## Band gaps of crystals that contain mercury, computed values

The band gaps of the 10 crystals that contain mercury in the following table are calculated values, obtained with PBE+D3 as implemented in CP2K. The calculations start from structures that had already been relaxed with PBEsol. The mean atomic mass needs no calculation of the crystal and is obtained from the formula alone.

```
crystal	band gap (eV)	mean atomic mass (u)
CaHgSb (P-62m)	0.00	121
ZnHg2Te2S (Imm2)	0.00	126
Hg2SeS (P3m1)	0.00	128
HgTe (zinc blende)	0.00	164
ZnHgSeS (R3m)	0.27	94
In2HgSe4 (I-4)	0.61	107
Cd4HgS5 (P6_3mc)	0.67	81
Ba2Ga2HgO6 (R-3m)	0.72	65
Hg2P3Cl (C2/c)	1.07	88
Al3InHg2Se8 (C2)	1.34	88
```

The mean atomic mass and the band gap tend to move in opposite directions: where the mean atomic mass is higher, the band gap is mostly smaller. The tendency does not hold for every pair. Al3InHg2Se8 has the higher mean atomic mass (88 u against 65 u for Ba2Ga2HgO6), yet its band gap of 1.34 eV is larger than that of Ba2Ga2HgO6, at 0.72 eV.